Comparing band gap, ionisation energy, electron affinity and surface energy in films that contain cadmium

The table below lists the band gap, ionisation energy, electron affinity and surface energy of 11 films that contain cadmium. All values were calculated with PBEsol in Quantum ESPRESSO.

\begin{tabular}{lrrrrrr}
\hline
crystal & crystal structure & film & band gap (eV) & ionisation energy (eV) & electron affinity (eV) & surface energy (J/m²) \\
\hline
ZnCdAsI(11-20) & R3m & 4.4 Å & 2.36 & 5.643 & 3.287 & 0.16 \\
MgCdSeS(11-20) & P3m1 & 8.3 Å & 2.29 & 6.263 & 3.971 & 0.42 \\
Zn4CdSe4S(100) & Imm2 & 6.0 Å & 1.88 & 5.724 & 3.840 & 0.45 \\
Zn2CdSe3(11-20) & P3m1 & 6.1 Å & 1.73 & 5.662 & 3.931 & 0.38 \\
Cd2HgSeS2(11-20) & P3m1 & 4.2 Å & 1.70 & 5.699 & 4.004 & 0.27 \\
CdTe(11-20) & wurtzite & 13.8 Å & 1.35 & 5.320 & 3.974 & 0.24 \\
CdO(11-20) & wurtzite & 7.2 Å & 0.70 & 5.985 & 5.287 & 0.83 \\
Cd2Pb3Te2S3(11-20) & R3m & 6.3 Å & 0.30 & 4.602 & 4.297 & 0.44 \\
Zn2CdO3(110) & I4/mmm & 9.0 Å & 0.29 & 4.969 & 4.682 & 0.52 \\
CdPb3Te4(100) & C2/m & 7.3 Å & 0.27 & 4.226 & 3.961 & 0.48 \\
CdGeN2(11-20) & P3m1 & 4.9 Å & 0.25 & 5.368 & 5.119 & 0.93 \\
\hline
\end{tabular}

Among these crystals, the band gap is largest for ZnCdAsI(11-20), where it reaches 2.36 eV. It is smallest for CdGeN2(11-20), at 0.25 eV. Comparing any two crystals in the table, the one with the higher surface energy will usually have the smaller band gap. This is a general pattern rather than a rule without exceptions. MgCdSeS(11-20) does not follow this pattern. Its surface energy of 0.42 J/m² is higher than the 0.24 J/m² of CdTe(11-20), yet its band gap, 2.29 eV, is larger than that of CdTe(11-20) (1.35 eV). Let us look at one more case that does not follow the pattern. For Zn4CdSe4S(100) the surface energy is 0.45 J/m² and for Cd2HgSeS2(11-20) it is 0.27 J/m², so Zn4CdSe4S(100) has the higher surface energy. Even so, its band gap of 1.88 eV is larger than the value of 1.70 eV for Cd2HgSeS2(11-20). The 4 crystals that contain selenium have a mean band gap of 1.90 eV, while the rest have a mean of 0.79 eV.